The table covers 19 crystals that contain lead. Their formation energy, density of states near the Fermi level, mean nearest-neighbour distance and density were not measured but calculated, using PBEsol as implemented in Quantum ESPRESSO 7.5.

```
crystal,structure,formation energy (eV/atom),DOS within 0.2 eV of the Fermi level (states/eV per atom),mean nearest-neighbour distance (Å),density (g/cm³)
VPbSe3,cubic perovskite,-0.275,0.91,2.626,7.2
CoCu2PbSe4,I-42m,-0.152,0.65,2.372,6.6
NbPb2SbTe6,P-3m1,0.024,0.63,2.898,6.9
AlPb2PS6,Fm-3m,-0.245,0.59,2.465,5.6
SrRu2PbO6,I-42m,-1.459,0.56,2.090,8.2
TiPb2C3,P3m1,1.281,0.56,2.022,8.6
AuPb4,Ccce,-0.021,0.50,2.937,12.1
ScPb2PS6,Fm-3m,-0.477,0.46,2.460,5.5
Ti4HgPbC2,P-6m2,-0.683,0.41,2.334,8.8
Zr2FePbO6,P4/mmm,-2.099,0.39,2.202,6.5
CaNb2PbO6,Amm2,-2.473,0.32,2.128,6.9
SnPbTeO2,I4mm,-0.896,0.30,2.425,8.4
BaNb2PbO6,P4/mmm,-2.503,0.30,2.194,7.8
CuWPb2O6,I4/m,-1.452,0.29,2.075,10.0
Pt3Pb,Cu3Au type,-0.085,0.28,2.872,19.6
GeSn2Pb3,Imm2,0.226,0.19,2.795,7.2
Na2CdPb,F-43m,-0.154,0.18,3.175,6.2
Ge3Pb,P-6m2,0.194,0.17,2.513,6.5
SrGe2PbO6,P4/mmm,-1.863,0.01,2.067,8.0
```

The density of states near the Fermi level was highest for VPbSe3 and lowest for SrGe2PbO6, with values of 0.91 states/eV per atom and 0.01 states/eV per atom. In this set, the density of states near the Fermi level did not follow the formation energy in any clear way.